## Calculated minimum optical phonon frequency and longitudinal speed of sound of crystals of three elements

This page collects minimum optical phonon frequency and longitudinal speed of sound for 12 crystals of three elements. All values come from PBE calculations in the unnamed plane-wave code.

```
crystal	structure	min. optical phonon at Γ (cm⁻¹)	longitudinal speed of sound (km/s)
MgSiN2	P3m1	207.6	9.2
AlInO3	R3m	175.7	7.3
LaAlO3	cubic perovskite	134.6	7.5
NiSbO3	R3	111.7	5.9
InCu2Sb	P-6m2	101.0	3.9
Fe3Co2Ni	P-3m1	85.5	5.3
Ga3In2As5	C2	66.7	4.3
BaCa4Si3	P4/mmm	63.9	5.1
Ga5InP6	Cm	58.3	5.7
PtRhPb4	I422	53.3	2.9
K3SI	R3	27.4	2.9
HfSe2O6	P2_1/c	25.4	3.3
```

In most cases, a higher minimum optical phonon frequency goes together with a higher longitudinal speed of sound. Compare InCu2Sb with Ga5InP6: InCu2Sb has the higher minimum optical phonon frequency, 101.0 cm⁻¹ against 58.3 cm⁻¹, while its longitudinal speed of sound of 3.9 km/s is lower than the 5.7 km/s of Ga5InP6. Of all crystals in the table, MgSiN2 has the highest minimum optical phonon frequency (207.6 cm⁻¹) and HfSe2O6 the lowest (25.4 cm⁻¹).